For 7 crystals that contain aluminium, shear modulus, elastic constant C13, Debye temperature and Poisson's ratio were calculated with MACE-MPA-0 in MACE and are tabulated below.

\begin{tabular}{lrrrr}
\hline
crystal & shear modulus (GPa) & C13 (GPa) & elastic Debye temperature (K) & Poisson's ratio \\
\hline
NbAlCoCu (P4mm) & 75.1 & 131.68 & 442.9 & 0.299 \\
AlIn3O6 (R3) & 75.5 & 100.51 & 495.8 & 0.301 \\
AlGa2AsN2 (P3m1) & 43.6 & 65.47 & 397.2 & 0.303 \\
Al4SbAsP2 (R3m) & 34.1 & 49.44 & 376.7 & 0.312 \\
LiAlS2 (P3m1) & 18.4 & 21.65 & 369.6 & 0.314 \\
AlNiCu2 (R3m) & 52.0 & 86.42 & 389.4 & 0.328 \\
Cr2AlGe (P6\_3/mmc) & 28.8 & 42.58 & 302.0 & 0.346 \\
\hline
\end{tabular}

NbAlCoCu has the highest elastic constant C13 (131.68 GPa), LiAlS2 the lowest (21.65 GPa). A higher elastic constant C13 tends to go with a higher shear modulus. The trend does not hold for NbAlCoCu and AlIn3O6: with a higher elastic constant C13 (131.68 GPa against 100.51 GPa), NbAlCoCu has a lower shear modulus (75.1 GPa against 75.5 GPa).